Crystals of three elements: band gaps

The unnamed code was used to calculate band gaps at the HSE06 level for 10 crystals of three elements, and the table reports the values obtained. Structural relaxation was performed separately, with PBEsol. The mean atomic mass follows from the chemical formula and is therefore not an output of the calculations.

| crystal | mean atomic mass (u) | band gap (eV) |
|---|---|---|
| Ti3NbMn4 (Fmmm) | 57.03 | 0.00 |
| YAuO3 (R32) | 66.77 | 0.00 |
| In4Bi3Sb (I4mm) | 151.00 | 0.00 |
| ZnPb6Se7 (R-3m) | 132.96 | 0.42 |
| Ga2HgSe2 (C2/m) | 99.60 | 1.79 |
| ZrSn2N4 (Pm) | 54.95 | 1.84 |
| Sc3InN4 (Cmmm) | 38.21 | 1.86 |
| MoTe3O12 (P4/m) | 41.92 | 2.37 |
| Na2SnO3 (C2/c) | 35.45 | 4.33 |
| ZnSnF6 (R-3) | 37.26 | 6.25 |

In general, where the band gap is larger, the mean atomic mass is lower. The tendency does not hold for ZnPb6Se7 compared with Ti3NbMn4. Although the band gap of ZnPb6Se7 is larger (0.42 eV against 0.00 eV), its mean atomic mass, 132.96 u, is higher than the 57.03 u of Ti3NbMn4. Splitting the table into the 3 crystals that contain tin and the remainder gives mean band gaps of 4.14 eV and 0.92 eV, respectively.